## Calculated maximum atomic spin moment, work function and density of states near the Fermi level of films with (110) faces

Below are 17 films with (110) faces with their maximum atomic spin moment, work function and density of states near the Fermi level. Every value comes from a WC calculation in SIESTA. The geometries are those obtained by relaxing each crystal with PBEsol.

```
crystal        crystal structure    film  max. spin moment of an atom (μB)  work function (eV)  DOS within 0.2 eV of the Fermi level (states/eV per atom)
Fe2PdPt(110)                Pmmm   4.3 Å                               3.1               4.868                                                       0.84
Fe3Si(110)                 Fm-3m   5.9 Å                               2.6               4.668                                                       0.91
CrN(110)               rock salt   4.3 Å                               2.5               4.537                                                       0.73
Mn2Fe2Co(110)               C2/m  11.1 Å                               2.7               4.089                                                       1.34
Ni3Pd(110)                  Pmmm   4.1 Å                               0.8               5.005                                                       1.92
AlCoCu(110)                 I4mm   6.0 Å                               1.0               4.680                                                       1.04
Fe2NiPt(110)                Pmmm   6.4 Å                               3.0               5.014                                                       0.87
MnNi(110)              CsCl type  12.2 Å                               3.8               4.497                                                       0.61
FePt(110)                 P4/mmm   5.7 Å                               3.2               4.940                                                       0.96
CoNi(110)                 P4/mmm   8.6 Å                               1.9               4.607                                                       1.30
V2FeRu(110)               P4/mmm   8.3 Å                               1.4               4.452                                                       1.08
CoNiPd2(110)                Pmm2   6.4 Å                               2.1               5.044                                                       1.31
CoNi2Cu(110)                Pmm2   4.0 Å                               1.8               5.079                                                       1.22
VAlCo2(110)              Heusler   4.0 Å                               0.0               4.515                                                       1.24
AlFeCo2(110)             Heusler   4.0 Å                               2.7               4.576                                                       1.04
NiPt(110)                 P4/mmm   9.5 Å                               0.8               5.290                                                       1.56
NiCu(110)                   C2/m   4.7 Å                               0.5               4.265                                                       1.34
```

In general, the maximum atomic spin moment is smaller where the density of states near the Fermi level is higher, though not in every case. Compare Mn2Fe2Co(110) with AlCoCu(110): a higher density of states near the Fermi level for Mn2Fe2Co(110) (1.34 states/eV per atom against 1.04 states/eV per atom) comes with a larger maximum atomic spin moment (2.7 μB against 1.0 μB). The density of states near the Fermi level ranges from 0.61 states/eV per atom for MnNi(110) to 1.92 states/eV per atom for Ni3Pd(110). With almost equal densities of states near the Fermi level (1.22 states/eV per atom and 1.24 states/eV per atom), CoNi2Cu(110) and VAlCo2(110) still differ clearly in maximum atomic spin moment, at 1.8 μB and 0.0 μB.